**Calculated volume per atom and maximum atomic spin moment of crystals of space group C2**

Below are 7 crystals of space group C2. The volume per atom and maximum atomic spin moment shown for them are PBE+U results from VASP 6.6.1.

| crystal | volume per atom (Å³) | max. spin moment of an atom (μB) |
|---|---|---|
| KCoGe3O8 | 16.78 | 3.0 |
| LiV2InO7 | 13.91 | 0.0 |
| BaVCuF7 | 13.90 | 1.9 |
| La3CrAl5O14 | 12.58 | 2.1 |
| Li5VSi2O8 | 10.92 | 1.9 |
| VCrCo2O6 | 10.24 | 2.9 |
| Na2Li4V2O7 | 10.00 | 1.0 |

Does the maximum atomic spin moment follow the volume per atom? In this table, not in any clear way. Compare LiV2InO7 and BaVCuF7. Their volume per atom is nearly the same, 13.91 Å³ and 13.90 Å³. Their maximum atomic spin moment is clearly different, 0.0 μB and 1.9 μB. We should keep in mind that not all of these crystals may be makeable. Calculations of this kind cannot show that. Some exist only on paper.